### Minimum direct gap and mean nearest-neighbour distance of crystals that contain arsenic

The table lists minimum direct gap and mean nearest-neighbour distance for 14 crystals that contain arsenic, calculated with r2SCAN+D3(BJ) in GPAW. The calculations leave open whether all of these crystals can be made. A few exist only on paper.

```
crystal	minimum direct gap (eV)	mean nearest-neighbour distance (Å)
Al2InAs2P (I-4m2)	1.749	2.45
In3As2P (Imm2)	0.464	2.57
InAs (wurtzite)	0.234	2.63
Al2GaAs2P (I-4m2)	1.860	2.41
In2AsP (P3m1)	0.622	2.57
In3As2P (I-4m2)	0.464	2.59
Al3As2P (Imm2)	1.938	2.39
Mg2AsBr (R3m)	0.547	2.54
Al3SbAs2 (I-4m2)	1.666	2.50
BAs (zinc blende)	3.464	2.06
Cd2AsI (R3m)	0.163	2.66
AlAs (zinc blende)	2.733	2.45
AlInSbAs (R3m)	0.512	2.54
As2O3 (Fdd2)	3.856	1.79
```

The mean nearest-neighbour distance is largest for Cd2AsI at 2.66 Å and smallest for As2O3 at 1.79 Å. The minimum direct gap and the mean nearest-neighbour distance tend to move in opposite directions across the table. Compare In2AsP with AlInSbAs: minimum direct gap 0.622 eV and 0.512 eV, mean nearest-neighbour distance 2.57 Å and 2.54 Å. Here the larger minimum direct gap comes with the larger mean nearest-neighbour distance.